## Results for arsenic-doped crystals: substitution energy, change in volume per atom and distance to the site's neighbours

For 17 arsenic-doped crystals, substitution energy, change in volume per atom and distance to the site's neighbours were calculated with PBEsol in the unnamed code. The table sums up what came out.

| crystal | crystal structure | defect | substitution energy (eV) | change in volume (%) | mean distance to neighbours (Å) |
|---|---|---|---|---|---|
| TiSiC2 | P3m1 | As-doped, cell of 48 atoms | 1.9 | 2.544 | 2.2988 |
| FeSi | CsCl type | As-doped, cell of 32 atoms | 2.1 | 1.460 | 2.3921 |
| MnNiP | P-62m | As-doped, cell of 27 atoms | 1.1 | 1.331 | 2.4310 |
| Ti8Si7Ge | Pmmm | As-doped, cell of 32 atoms | 0.2 | 1.240 | 2.7674 |
| CdCu2SiS4 | Pmn2_1 | As-doped, cell of 32 atoms | 1.7 | 1.131 | 2.3874 |
| Pt2SiGe | P2_1/m | As-doped, cell of 32 atoms | 1.2 | 0.986 | 2.6981 |
| Cu2GeS3 | Imm2 | As-doped, cell of 30 atoms | 1.3 | 0.969 | 2.3295 |
| FeGe2 | I4/mcm | As-doped, cell of 24 atoms | 0.2 | 0.169 | 2.8720 |
| Ta2W2Si7Ge | Cm | As-doped, cell of 48 atoms | -0.2 | -0.010 | 2.6759 |
| SiGe | P2_1/m | As-doped, +2% biaxial strain in the (001) plane, cell of 32 atoms | 0.5 | -0.208 | 2.4973 |
| HgSe | R3m | As-doped, −1.2% biaxial strain in the (111) plane, cell of 32 atoms | 1.0 | -0.246 | 2.5404 |
| ZnHg3Se2S2 | Pmm2 | As-doped, cell of 32 atoms | 1.3 | -0.340 | 2.4965 |
| InN | wurtzite | As-doped, cell of 48 atoms | 1.5 | -0.559 | 1.8690 |
| In4Te3 | R-3m | As-doped, cell of 28 atoms | 0.8 | -0.661 | 2.9861 |
| InSb | zinc blende | As-doped, cell of 32 atoms | -0.1 | -1.307 | 2.6725 |
| Ti2CuSb3 | P-4m2 | As-doped, cell of 24 atoms | -0.3 | -1.361 | 2.7019 |
| CdCu2SnTe2Se2 | Fmm2 | As-doped, cell of 32 atoms | 0.6 | -1.540 | 2.4567 |

As-doped FeSi comes out on top for substitution energy with 2.1 eV, while As-doped Ti2CuSb3 sits at the bottom with -0.3 eV. Sorting by distance to the site's neighbours mostly sorts by substitution energy in reverse: crystals with a larger distance to the site's neighbours generally show a lower substitution energy.

As-doped In4Te3 goes against this: its distance to the site's neighbours is larger than that of As-doped Ta2W2Si7Ge (2.9861 Å against 2.6759 Å), yet its substitution energy is higher (0.8 eV against -0.2 eV). The same kind of exception shows up for As-doped Pt2SiGe and As-doped SiGe. Although As-doped Pt2SiGe has the larger distance to the site's neighbours of the two (2.6981 Å vs. 2.4973 Å), its substitution energy of 1.2 eV is higher than the 0.5 eV of As-doped SiGe. Look at As-doped Pt2SiGe and As-doped Ti2CuSb3: with distance to the site's neighbours at 2.6981 Å and 2.7019 Å they are close, yet the substitution energy is 1.2 eV for one and -0.3 eV for the other. Quick note on the defects: they are neutral, and the energies assume exchange of atoms with the pure elements.